For 8 crystals that contain gallium, the mean nearest-neighbour distance, effective hole mass, band gap and density below were calculated with r2SCAN+D3(BJ) in GPAW 26.7.0.

| crystal | mean nearest-neighbour distance (Å) | hole mass (mₑ) | band gap (eV) | density (g/cm³) |
|---|---|---|---|---|
| AlGa2Sb3 (I-4m2) | 2.64 | 0.1 | 0.89 | 5.16 |
| Ga2In6Te3Se5 (Pm) | 2.63 | 0.2 | 0.59 | 5.47 |
| GaTe (R3m) | 2.54 | 0.2 | 0.63 | 5.42 |
| Al4Ga2In2Te3Se5 (Pm) | 2.51 | 0.4 | 1.25 | 4.61 |
| Ga2TeSe (P-3m1) | 2.50 | 0.3 | 0.97 | 5.24 |
| Ga4TeSe3 (Cm) | 2.47 | 0.3 | 1.16 | 5.13 |
| AlGaSeS (P3m1) | 2.39 | 0.5 | 1.61 | 3.72 |
| AlGa3P4 (Cm) | 2.36 | 0.3 | 1.91 | 3.68 |

Of these, Ga2In6Te3Se5 has the highest density (5.47 g/cm³) and AlGa3P4 the lowest density (3.68 g/cm³). Crystals with a higher density mostly have a smaller band gap. An exception: Ga2TeSe has a higher density than AlGa2Sb3 (5.24 g/cm³ against 5.16 g/cm³), and still its band gap of 0.97 eV is larger than that of AlGa2Sb3, 0.89 eV. For the 4 crystals that contain aluminium, the mean density is 4.29 g/cm³. For the rest it is 5.31 g/cm³.